### Cohesive energies computed for crystals of two elements

VASP 6.6.1 was used to calculate cohesive energies at the RPA@HF level for 15 crystals of two elements, and the table reports the values obtained. The geometries are those obtained from an earlier relaxation with r2SCAN. The mean atomic mass is not a calculated result. It follows directly from the chemical formula.

```
crystal	structure	mean atomic mass (u)	cohesive energy (eV/atom)
Al2O3	R-3c	20.39	6.11
AlN	wurtzite	20.49	5.48
CaC2	P4_2/mnm	21.37	5.45
SiN	Pnnm	21.05	5.35
CaF2	rutile	26.02	5.17
MgC2	P4_2/mnm	16.11	4.98
MgS	NiAs type	28.18	3.76
CaTe	NiAs type	83.84	3.75
MgSe	zinc blende	51.64	3.38
MgSe	NiAs type	51.64	3.34
SnS2	I-42d	60.94	3.14
SnSe2	I-42d	92.22	2.82
MgTe	NiAs type	75.95	2.76
Ga2Te3	Imm2	104.45	2.62
Li3As	Fm-3m	23.94	2.46
```

- Mean atomic mass and cohesive energy tend to move in opposite directions in this table.
- The tendency does not hold for CaTe compared with Li3As. Although the mean atomic mass of CaTe is higher (83.84 u against 23.94 u), its cohesive energy, 3.75 eV/atom, is higher than the 2.46 eV/atom of Li3As.
- Of all entries, Al2O3 has the highest cohesive energy, 6.11 eV/atom, and Li3As the lowest, 2.46 eV/atom.
- In the series MgS 3.76 eV/atom, MgSe (NiAs type) 3.34 eV/atom, MgTe 2.76 eV/atom, one element is replaced by the next one down its group at each step, and the cohesive energy falls at every step.
- Splitting the table into the 3 crystals that contain tellurium and the remainder gives mean cohesive energies of 3.04 eV/atom and 4.29 eV/atom, respectively.